This table covers 9 crystals of two elements. It gives their volume per atom, formation energy and minimum direct gap, calculated with revTPSS. The program was VASP 6.6.1. The mass column needs no calculation. The formula fixes it.

| crystal | structure | mean atomic mass (u) | volume per atom (Å³) | formation energy (eV/atom) | minimum direct gap (eV) |
|---|---|---|---|---|---|
| MgF2 | fluorite | 21 | 10.039 | -3.391 | 7.179 |
| CdF2 | fluorite | 50 | 13.284 | -2.150 | 3.659 |
| WO3 | P4/ncc | 58 | 13.857 | -1.967 | 0.982 |
| TlI | Cmcm | 166 | 38.886 | -0.693 | 2.114 |
| CdSe | zinc blende | 96 | 29.124 | -0.547 | 0.728 |
| WS3 | P4/ncc | 70 | 26.030 | -0.212 | 0.965 |
| SiGe4 | I-4m2 | 64 | 22.518 | 0.016 | 0.324 |
| Cu3P | ReO3 type | 55 | 20.321 | 0.508 | 0.400 |
| SnC | zinc blende | 65 | 16.223 | 0.685 | 0.542 |

- In most cases a larger minimum direct gap goes with a lower formation energy. This is a tendency, not a law.
- An exception: SnC has a larger minimum direct gap than SiGe4 (0.542 eV against 0.324 eV). Its formation energy is higher all the same (0.685 eV/atom against 0.016 eV/atom).
- Compare WO3 and WS3. Minimum direct gap: 0.982 eV and 0.965 eV. Formation energy: -1.967 eV/atom and -0.212 eV/atom. Similar minimum direct gap, different formation energy.